For 19 crystals that contain thallium, the elastic constant C44 and minimum optical phonon frequency were calculated with PBEsol using GPAW. The values are given below.

```
crystal,structure,C44 (GPa),min. optical phonon at Γ (cm⁻¹)
Sc3TlC,Pm-3m,84.06,117.7
Lu3TlC,Pm-3m,73.67,78.9
Y3TlC,Pm-3m,64.23,79.2
Li2TlCd,F-43m,38.98,108.9
GaTlSb2,P-4m2,26.14,30.0
LaTlS2,R-3m,25.90,44.4
LaTlHg2,Heusler,24.58,70.0
LiTlGe,P6_3mc,18.55,37.6
GaTlTe2,I4/mcm,18.13,23.3
Tl2BrCl,R-3m,15.14,34.0
GaInTl2Se4,I-42m,13.61,19.6
KTlCl2,P-3m1,13.01,41.6
Tl3Br2Cl,P-6m2,12.99,25.1
Tl3IBr2,P-6m2,12.73,29.0
NaTl3,Cu3Au type,12.50,42.7
NaTlGeF6,F-43m,11.75,54.4
KTlI2,P-3m1,11.21,40.7
TlPbI3,cubic perovskite,1.62,-40.5
TlPbBr3,cubic perovskite,1.53,-49.3
```

Minimum optical phonon frequency and elastic constant C44 follow each other loosely: the crystals with a higher minimum optical phonon frequency are mostly those with a higher elastic constant C44. An exception is found for NaTlGeF6 and GaTlSb2: NaTlGeF6 has the higher minimum optical phonon frequency of the two (54.4 cm⁻¹ against 30.0 cm⁻¹), yet its elastic constant C44 is lower (11.75 GPa against 26.14 GPa). Of the crystals listed, 3 contain carbon. Their mean minimum optical phonon frequency is 91.9 cm⁻¹, against 32.0 cm⁻¹ for the remainder. The lowest minimum optical phonon frequency is obtained for TlPbBr3 (−49.3 cm⁻¹) and the highest minimum optical phonon frequency for Sc3TlC (117.7 cm⁻¹). In the table above, imaginary phonon frequencies are listed as negative numbers. Where such a frequency appears, the structure is not stable in the form given.